**Maximum shift of a host atom, outward shift of the neighbours and defect formation energy in tin vacancies in crystals that contain tin**

This table gives calculated values of the maximum shift of a host atom, outward shift of the neighbours and defect formation energy for 9 tin vacancies in crystals that contain tin. The calculations were carried out with PBEsol in GPAW.

\begin{tabular}{lrrrrr}
\hline
crystal & crystal structure & defect & max. shift of a host atom (Å) & mean outward shift of neighbours (Å) & defect formation energy (eV) \\
\hline
Cu2ZnSnS4 & I-42m & Sn vacancy, cell of 31 atoms & 0.173 & -0.17 & 3.51 \\
SnSeS & – & Sn vacancy (next to 4 S and 2 Se), sheet, cell of 26 atoms & 1.335 & 0.35 & 3.38 \\
Sn2SeS3 & Imm2 & Sn vacancy (next to 5 S and 1 Se), cell of 23 atoms & 2.241 & -0.37 & 2.95 \\
CuPtSn2 & P-6m2 & Sn vacancy (next to 6 Pt), cell of 31 atoms & 0.074 & 0.03 & 2.89 \\
Si3Sn & R3m & Sn vacancy, cell of 27 atoms & 0.756 & -0.59 & 2.81 \\
Si4Ge3Sn & Cm & Sn vacancy, cell of 31 atoms & 0.578 & -0.43 & 2.30 \\
Ge5Sn & Cm & Sn vacancy (site 2 of 2), cell of 35 atoms & 0.806 & -0.52 & 2.15 \\
Si7Sn & Pm & Sn vacancy, −1\% biaxial strain in the (001) plane, cell of 31 atoms & 0.687 & -0.48 & 2.08 \\
Ge7Sn & P3m1 & Sn vacancy, cell of 31 atoms & 0.637 & -0.54 & 2.07 \\
\hline
\end{tabular}

Knowing the outward shift of the neighbours of a crystal in this table does not allow a reliable guess at its maximum shift of a host atom. If the table is divided into the 3 crystals that contain sulfur and the others, the mean maximum shift of a host atom of the two groups is 1.250 Å and 0.590 Å respectively. Defect energies here refer to neutral defects and to atoms exchanged with the pure elements.